For 9 point defects in crystals that contain gallium, the table gives maximum atomic spin moment and gap between filled and empty levels as calculated with HSE03 in VASP 6.6.1. These calculations use structures previously relaxed with PBE.

| crystal | crystal structure | defect | max. spin moment of an atom (μB) | gap between filled and empty levels (eV) |
|---|---|---|---|---|
| Al2Ga3As5 | R3m | Ti-doped, cell of 30 atoms | 0.9 | 1.03 |
| GaTe | – | Te-on-Ga antisite (site 3 of 3), sheet, cell of 36 atoms | 0.2 | 0.79 |
| Ga4In2SeS5 | – | Cd-doped, sheet, cell of 36 atoms | 0.2 | 0.76 |
| GaS | – | 12.5% As, sheet | 0.3 | 0.59 |
| AlGa3S6 | Cm | Ga vacancy (site 3 of 3), cell of 29 atoms | 0.3 | 0.41 |
| GaP | wurtzite | Ga vacancy, cell of 35 atoms | 0.3 | 0.10 |
| Ga3InN4 | P3m1 | N vacancy (site 1 of 4), cell of 31 atoms | 0.1 | 0.00 |
| Al3Ga4As7 | Cm | Al-on-As antisite (site 3 of 7), cell of 42 atoms | 0.1 | 0.00 |
| AlGa2P3 | P3m1 | P vacancy (site 4 of 6), cell of 35 atoms | 0.1 | 0.00 |

A larger maximum atomic spin moment tends to go with a larger gap between filled and empty levels. Exceptions exist. For the Ga vacancy in AlGa3S6, the maximum atomic spin moment is 0.3 μB and the gap between filled and empty levels 0.41 eV, for the Te-on-Ga antisite in GaTe they are 0.2 μB and 0.79 eV, so the maximum atomic spin moment of the Ga vacancy in AlGa3S6 is larger while its gap between filled and empty levels is smaller.